# Crystals that contain fluorine: minimum direct gaps

The rows hold 7 crystals that contain fluorine. Their minimum direct gaps are calculated values, obtained with LDA in Quantum ESPRESSO 7.5. Before these calculations, each structure was relaxed with HSE06+D3. Mean atomic mass comes from the formula alone, not from the calculations.

```
crystal        minimum direct gap (eV)  mean atomic mass (u)
CF4 (C2/c)                       9.108                 17.60
H3CF (P2_1/c)                    6.638                  6.81
NbAlF8 (Amm2)                    4.420                 27.19
ScNbF8 (Amm2)                    4.356                 28.98
PbH3F (Pnma)                     4.112                 45.84
NbInF8 (Amm2)                    3.882                 35.97
NbGaF8 (Cmmm)                    3.622                 31.46
```

No crystal in the table exceeds CF4 in minimum direct gap, at 9.108 eV. None falls below NbGaF8, at 3.622 eV. Crystals with a larger minimum direct gap tend to have a lower mean atomic mass. PbH3F breaks the tendency. With 4.112 eV, its minimum direct gap is larger than the 3.622 eV of NbGaF8. Its mean atomic mass of 45.84 u is higher than the 31.46 u of NbGaF8.